## Calculated volume per atom and density for crystals that contain lead

This page collects the volume per atom and density of 12 crystals that contain lead, as calculated with PET-MAD-S 1.6 in UPET 0.3.1. The column for mean atomic mass is derived from the formula alone and is not a calculated result. It should be kept in mind that this sort of calculation does not establish whether the crystals can be made, and some are purely hypothetical.

| crystal | mean atomic mass (u) | volume per atom (Å³) | density (g/cm³) |
|---|---|---|---|
| Si5Ge4PbC2 (Cm) | 55 | 18.671 | 4.907 |
| TlPbI3 (cubic perovskite) | 158 | 49.099 | 5.359 |
| Si5Sn3Pb6 (R3m) | 124 | 31.897 | 6.469 |
| PbAs2O6 (P-31m) | 50 | 12.760 | 6.551 |
| VPbS2 (P6_3/mmc) | 81 | 20.237 | 6.611 |
| LiPbH3 (cubic perovskite) | 43 | 10.573 | 6.821 |
| Pb2SbCl (P4/mmm) | 143 | 31.828 | 7.456 |
| SnPb4Te4Se (Imm2) | 154 | 33.557 | 7.605 |
| SnPb4Se5 (I4/mmm) | 134 | 29.175 | 7.640 |
| La2In3Sn2Pb (Pmmm) | 133 | 27.157 | 8.155 |
| TaPb2BiO6 (Fm-3m) | 90 | 15.378 | 9.722 |
| Au4SnPbP4 (Amm2) | 124 | 20.882 | 9.842 |

The mean atomic mass and the volume per atom go roughly together in this table, in that a higher mean atomic mass usually comes with a larger volume per atom. Comparing SnPb4Se5 and Si5Sn3Pb6 shows an exception. The mean atomic mass is higher for SnPb4Se5 (134 u) than for Si5Sn3Pb6 (124 u). The volume per atom, however, is smaller for SnPb4Se5 (29.175 Å³) than for Si5Sn3Pb6 (31.897 Å³). The volume per atom is largest for TlPbI3 and smallest for LiPbH3, at 49.099 Å³ and 10.573 Å³ respectively.